We ran PET-OMat-S calculations in UPET 0.3.1 for 9 crystals of space group R-3m. The table shows the resulting maximum zone-centre phonon frequency without LO shift, formation energy and elastic constant C12.

```
crystal     max. phonon at Γ, no LO shift (cm⁻¹)  formation energy (eV/atom)  C12 (GPa)
Li4PCl                                       474                       −1.03         14
SrZrBi2                                      147                       −0.54         28
ZnFe2Co4Si                                   334                       −0.25        142
La2AlAg5                                     186                       −0.23         71
Li2GaNi3                                     357                       −0.21         62
NbCr4C5                                      646                        0.04        132
GaCd6Bi                                      110                        0.08         39
W2SiC                                        643                        0.10        170
FeW3                                         229                        0.16        191
```

In most cases, the crystal with the higher formation energy also has the higher elastic constant C12. GaCd6Bi is an exception. Its formation energy is higher than that of ZnFe2Co4Si (0.08 eV/atom against −0.25 eV/atom), but its elastic constant C12 is lower (39 GPa against 142 GPa).